Maximum gap near the Fermi level, defect formation energy and maximum atomic spin moment of point defects in crystals that contain indium

The table below lists the maximum gap near the Fermi level, defect formation energy and maximum atomic spin moment of 7 point defects in crystals that contain indium, all calculated with r2SCAN in VASP 6.6.1.

| crystal | crystal structure | defect | max. gap near the Fermi level (eV) | defect formation energy (eV) | max. spin moment of an atom (μB) |
|---|---|---|---|---|---|
| Ga2InP3 | P6_3mc | P vacancy (next to 1 Ga and 3 In), cell of 35 atoms | 0.32 | 2.4 | 0.22 |
| Ba2YInTe5 | Cmc2_1 | Te-on-In antisite, cell of 36 atoms | 0.65 | 2.5 | 0.31 |
| GaInS2 | – | In vacancy, sheet, cell of 35 atoms | 1.76 | 3.1 | 0.21 |
| Ga3In2N5 | R3m | N interstitial, cell of 31 atoms | 0.38 | 3.6 | 0.45 |
| Al4GaInN6 | Cm | Ga interstitial, cell of 25 atoms | 0.93 | 8.6 | 0.17 |
| Al2GaInN4 | Pm | Al vacancy (site 2 of 2), cell of 31 atoms | 1.32 | 9.0 | 0.48 |
| YInO3 | R32 | Y vacancy, cell of 29 atoms | 2.17 | 14.2 | 0.67 |

In most cases, the crystals with a higher defect formation energy also show a larger maximum gap near the Fermi level. Exceptions exist. For the Ga interstitial in Al4GaInN6, the defect formation energy is 8.6 eV and the maximum gap near the Fermi level 0.93 eV, for the In vacancy in GaInS2 they are 3.1 eV and 1.76 eV, so the defect formation energy of the Ga interstitial in Al4GaInN6 is higher while its maximum gap near the Fermi level is smaller. The largest maximum gap near the Fermi level in the table belongs to the Y vacancy in YInO3 (2.17 eV). The smallest maximum gap near the Fermi level belongs to the P vacancy in Ga2InP3 (0.32 eV).